**Calculated extinction coefficient at 589 nm and lattice parameter a for crystals of space group P-43m**

What follows is a table of 10 crystals of space group P-43m. The extinction coefficient at 589 nm and lattice parameter a in it were calculated at the PBEsol level with VASP.

```
crystal,extinction coefficient at 589 nm,a (Å)
ScB3N4,0.00,3.956
CaHF,0.00,5.405
Mg3ZnS4,0.00,5.577
Ca4H3F5,0.00,5.407
Sc3GaN4,0.00,4.764
Mg3ZnSe4,0.02,5.863
Ca4H7F,0.09,5.377
Mg7CdSi4,1.71,6.320
Mg3Cd5Si4,3.58,6.322
Li8AlGa3Rh4,3.62,5.921
```

Extinction coefficient at 589 nm and lattice parameter a broadly move in the same direction in this set: a higher extinction coefficient at 589 nm tends to come with a larger lattice parameter a. Ca4H7F and Mg3ZnS4 go against the trend. The extinction coefficient at 589 nm is higher for Ca4H7F (0.09 versus 0.00), but the lattice parameter a of Ca4H7F (5.377 Å) is smaller than that of Mg3ZnS4 (5.577 Å).